## Calculated formation energy and minimum direct gap for crystals of space group Pm that contain phosphorus

The formation energy and minimum direct gap in this table come from PBEsol calculations in the unnamed code and cover 14 crystals of space group Pm that contain phosphorus.

| crystal | formation energy (eV/atom) | minimum direct gap (eV) |
|---|---|---|
| AlGaSbP | -0.261 | 0.44 |
| Al2Ga4SbP5 | -0.350 | 0.52 |
| Al6Sb3As2P | -0.257 | 0.53 |
| Al3GaSb2AsP | -0.257 | 0.75 |
| Al2In2As3P | -0.315 | 0.76 |
| Ga7BP8 | -0.352 | 0.92 |
| Ga2AsP | -0.355 | 0.99 |
| Al4Ga4As5P3 | -0.404 | 1.02 |
| Al2Ga4As3P3 | -0.400 | 1.17 |
| Al2AsP | -0.502 | 1.26 |
| AlGaAsP | -0.427 | 1.33 |
| Al3Ga2InP6 | -0.448 | 1.43 |
| Al7GaP8 | -0.552 | 1.73 |
| TaNbP2O10 | -2.145 | 1.98 |

I see a general tendency for a larger minimum direct gap to go with a lower formation energy. Al3GaSb2AsP does not fit the trend. Compared with Al2Ga4SbP5, its minimum direct gap is larger (0.75 eV against 0.52 eV), while its formation energy is higher (-0.257 eV/atom against -0.350 eV/atom). For the crystals that contain antimony, 4 in all, the minimum direct gap averages 0.56 eV. For the remaining ones it averages 1.26 eV.